## Crystals that contain molybdenum compared by density and volume per atom

For 19 crystals that contain molybdenum, the table gives density and volume per atom. The values come from PBE calculations that I run in the unnamed code. Unlike the other columns, the mean atomic mass follows directly from the formula.

```
crystal	structure	density (g/cm³)	volume per atom (Å³)	mean atomic mass (u)
WMo3Ge8	P4/mmm	9.46	15.39	87.73
TiMoGe4	F222	7.61	15.80	72.39
TiMoSi4	Amm2	4.96	14.29	42.69
TiMoBC2	P6mm	4.96	11.97	35.73
BeMo	zinc blende	5.50	15.86	52.48
W7Mo	Im-3m	17.85	16.08	172.85
MoS2	Cmmm	4.37	20.29	53.36
Cu2Mo	F-43m	8.30	14.88	74.35
MoF	WC type	7.68	12.42	57.47
W3Mo2	Fmmm	15.45	15.98	148.68
W2Mo	P-3m1	16.02	16.01	154.54
CrMo3Si8	P4/mmm	5.91	13.21	47.04
MoH6	F222	2.99	8.09	14.57
MoH6	P-6m2	2.10	11.54	14.57
ZnMo2	I4/mmm	9.28	15.35	85.76
BeMo	NiAs type	7.08	12.30	52.48
Mo2As	Pnnm	8.04	18.38	88.94
Mo5Si2	Cmmm	8.55	14.87	76.56
TiMoSi4	Cmmm	5.10	13.89	42.69
```

The volume per atom is largest for MoS2, at 20.29 Å³, and smallest for MoH6 (F222), at 8.09 Å³. As a rule, though not a strict one, a crystal with a larger volume per atom also has a higher mean atomic mass. Against this tendency, MoS2 has a larger volume per atom than WMo3Ge8 (20.29 Å³ against 15.39 Å³) and yet a lower mean atomic mass (53.36 u against 87.73 u).